The table below lists the change in volume per atom, distance to the site's neighbours and density of states near the Fermi level of 12 point defects in crystals that contain nitrogen, calculated at the PBEsol level with the unnamed plane-wave code.

| crystal | crystal structure | defect | change in volume (%) | mean distance to neighbours (Å) | DOS within 0.4 eV of the Fermi level (states/eV per atom) |
|---|---|---|---|---|---|
| Ti2CN | R-3m | 25% Se | 9.747 | 2.3574 | 0.357 |
| Ti2N | I4_1/amd | 10% C | 0.604 | 2.0689 | 0.474 |
| ZrHf2Ta3N6 | P3m1 | P-doped, cell of 48 atoms | 2.155 | 2.3597 | 0.298 |
| HfNb3Mo2N6 | P3m1 | Cr-doped, cell of 48 atoms | −0.181 | 2.2079 | 0.387 |
| Nb2N | P-31m | Ta-doped, cell of 27 atoms | −0.049 | 2.1385 | 0.414 |
| HfTi4N5 | R-3m | 20% C | 1.257 | 2.1292 | 0.362 |
| HfTaN2 | Amm2 | 16.7% Zr | 0.246 | 2.2497 | 0.318 |
| In3AsPN | P3m1 | Te-doped, cell of 54 atoms | 1.128 | 2.7872 | 0.105 |
| Sc4InN3 | P6_3/mmc | V-doped, cell of 48 atoms | −1.368 | 2.0057 | 0.288 |
| TiTa2CN2 | Pm | 16.7% B | 0.621 | 2.2169 | 0.406 |
| B7P2N5 | R3m | 12.5% Si | −0.270 | 1.9298 | 0.075 |
| ZrV2CN2 | P3m1 | 25% S | 8.871 | 2.5817 | 0.607 |

For change in volume per atom, the extremes are Ti2CN with 25% Se at 9.747 % and V-doped Sc4InN3 at −1.368 %, the former being the largest and the latter the smallest in the table. There is a general tendency for the change in volume per atom to be larger where the distance to the site's neighbours is larger.

HfTaN2 with 16.7% Zr and HfTi4N5 with 20% C are an exception: the distance to the site's neighbours of HfTaN2 with 16.7% Zr is larger (2.2497 Å against 2.1292 Å), but its change in volume per atom of 0.246 % is smaller than that of HfTi4N5 with 20% C (1.257 %). The comparison of Cr-doped HfNb3Mo2N6 with Ti2N with 10% C also runs counter to the pattern. The distance to the site's neighbours is larger for Cr-doped HfNb3Mo2N6 (2.2079 Å against 2.0689 Å), whereas the change in volume per atom of Cr-doped HfNb3Mo2N6 is smaller (−0.181 % against 0.604 %). The 3 crystals that contain carbon have a mean change in volume per atom of 6.413 %, against 0.391 % for the remainder.